**Results for sheets that contain bromine: band gap, ionisation energy and electron affinity**

Each row is one of 6 sheets that contain bromine. The columns hold the band gap, ionisation energy and electron affinity. We calculated them in VASP 6.6.1 with HSE06. We did not relax the structures with the same method. That step was done with rev-vdW-DF2.

| crystal | form | band gap (eV) | ionisation energy (eV) | electron affinity (eV) |
|---|---|---|---|---|
| CdBr2 | turned 180°, Br over Br | 4.327 | 8.0 | 3.716 |
| CrBr3 | single layer | 3.070 | 7.5 | 4.436 |
| VBr3 | single layer | 2.500 | 7.5 | 4.984 |
| CoNiBr4 | 2 layers | 2.688 | 7.2 | 4.555 |
| CrSBr | 2 layers | 1.833 | 6.9 | 5.092 |
| Sn2AsBr | single layer | 0.983 | 5.4 | 4.448 |

The band gap spans a range from 0.983 eV for Sn2AsBr to 4.327 eV for CdBr2. Crystals with a larger band gap tend to have a higher ionisation energy as well. Take CoNiBr4 and VBr3. The band gap of CoNiBr4 is larger, 2.688 eV against 2.500 eV. But its ionisation energy is lower, 7.2 eV against 7.5 eV.